What follows is a table of density of states near the Fermi level and substitution energy for 8 silicon-doped crystals that contain arsenic, computed with PBE in the unnamed code.

```
crystal      crystal structure                      defect  DOS within 0.4 eV of the Fermi level (states/eV per atom)  substitution energy (eV)
Al2Ga2AsPN2                 P2  Si-doped, cell of 32 atoms                                                       0.18                     1.903
Ga6SbAs3PN                  Cm  Si-doped, cell of 48 atoms                                                       0.10                     1.051
Ga2SbAs                    R3m  Si-doped, cell of 28 atoms                                                       0.13                     0.962
Nb2AsP                    Imm2  Si-doped, cell of 36 atoms                                                       0.33                     0.761
GaAs                 NiAs type  Si-doped, cell of 36 atoms                                                       0.46                     0.323
BaSrPd4As4                C2/m  Si-doped, cell of 30 atoms                                                       0.47                    -0.051
GaB2Sb2As                 P3m1  Si-doped, cell of 24 atoms                                                       0.19                    -0.423
CrNiAs                   P-62m  Si-doped, cell of 27 atoms                                                       0.61                    -0.517
```

In general, a higher substitution energy goes with a lower density of states near the Fermi level in this table. Not every crystal follows the trend. For Si-doped GaAs the substitution energy is 0.323 eV, higher than the -0.423 eV of Si-doped GaB2Sb2As, and still its density of states near the Fermi level (0.46 states/eV per atom) is higher than that of Si-doped GaB2Sb2As (0.19 states/eV per atom). If you take the 3 crystals that contain phosphorus, their substitution energy averages 1.238 eV, while the rest come to 0.059 eV. Defect energies are for the neutral state, taking the pure elements as the source and sink of atoms.